Films with (0001) faces compared by band gap and mean nearest-neighbour distance

The table lists the band gap and mean nearest-neighbour distance of 10 films with (0001) faces, calculated with r2SCAN+rVV10 in the unnamed plane-wave code.

| crystal | crystal structure | film | band gap (eV) | mean nearest-neighbour distance (Å) |
|---|---|---|---|---|
| Cu3Ge(0001) | P6_3/mmc | 12.5 Å | 0.00 | 2.55 |
| Co3Si(0001) | P6_3/mmc | 5.9 Å | 0.00 | 2.38 |
| HfNi3(0001) | R-3m | 19.0 Å | 0.00 | 2.51 |
| ZrFe6Ge4(0001) | R-3m | 13.1 Å | 0.00 | 2.54 |
| Al4CoIr2(0001) | R-3m | 19.9 Å | 0.00 | 2.49 |
| MgNiO3(0001) | R-3 | 13.5 Å | 1.16 | 1.88 |
| ScInO3(0001) | R-3 | 4.7 Å | 2.59 | 2.01 |
| Y2O3(0001) | R-3c | 7.6 Å | 3.29 | 2.15 |
| MgTiO3(0001) | R-3 | 4.6 Å | 3.93 | 1.90 |
| LiNbO3(0001) | R-3 | 9.5 Å | 4.50 | 1.91 |

For the 5 crystals that contain oxygen, the band gap averages 3.09 eV. For the others it averages 0.00 eV. Broadly, band gap and mean nearest-neighbour distance run opposite, so a larger band gap usually means a smaller mean nearest-neighbour distance. Y2O3(0001) goes against this: its band gap is larger than that of MgNiO3(0001) (3.29 eV against 1.16 eV), yet its mean nearest-neighbour distance is larger (2.15 Å against 1.88 Å).